This table covers 11 crystals of space group R3m. Its columns give the band gaps. The numbers come from PBEsol calculations run in ABINIT. The crystal structures were relaxed before these calculations. This was done with another method, PBE. One column is different from the others. The mean atomic mass comes from the formula, not from the calculations.

```
crystal	band gap (eV)	mean atomic mass (u)
AlGa2InSb4	0.00	96
Zn2TeSe	0.41	84
GaInSb2	0.00	107
GaInP2	0.46	62
ZnSnO2	0.39	54
GaInAs2	0.00	84
GaAlP2	1.49	40
GaInSbP	0.00	84
ZnS	1.89	49
AlInSbP	0.00	74
Al2O3	3.92	20
```

Now compare the mean atomic mass with the band gap. Crystals with a higher mean atomic mass mostly have a smaller band gap. This is a tendency, not a strict rule. Here is one exception. The mean atomic mass of Zn2TeSe is 84 u, and that of AlInSbP is 74 u. So Zn2TeSe has the higher mean atomic mass. But the band gap of Zn2TeSe is larger: 0.41 eV, compared with 0.00 eV for AlInSbP. The table contains 6 crystals that contain indium. For these, the mean band gap comes to 0.08 eV. For all others it comes to 1.62 eV.